The data set contains 14 crystals of three elements. For each, the minimum direct gap and maximum zone-centre phonon frequency without LO shift were calculated with PBE+D3, using SIESTA 5.4.2.

| crystal | structure | minimum direct gap (eV) | max. phonon at Γ, no LO shift (cm⁻¹) |
|---|---|---|---|
| Ag2IBr | P4/nmm | 2.619 | 136.36 |
| LiAgCl2 | R-3m | 3.099 | 316.12 |
| Zn3CdF8 | Pm-3m | 3.377 | 461.26 |
| Sr3CdF8 | Pm-3m | 4.945 | 354.66 |
| CsNaF2 | P4/mmm | 4.195 | 257.42 |
| Ag2BrCl | P4/nmm | 2.318 | 189.42 |
| In3BP4 | P-43m | 1.000 | 538.92 |
| Mg4TeSe3 | P-43m | 2.346 | 328.74 |
| InAgI4 | P2/m | 0.776 | 153.34 |
| Zn7Se2S5 | I-4m2 | 1.918 | 336.13 |
| MgHgSe2 | P3m1 | 0.634 | 280.58 |
| Ag2BrF | P4/nmm | 1.774 | 341.11 |
| ZnHgSe2 | P3m1 | 0.176 | 228.18 |
| Mg3AsP | Pmm2 | 1.222 | 369.90 |

In this table, the minimum direct gap and the maximum zone-centre phonon frequency without LO shift show no clear relation. Sr3CdF8 shows the largest minimum direct gap in the set, 4.945 eV, while ZnHgSe2 shows the smallest, 0.176 eV.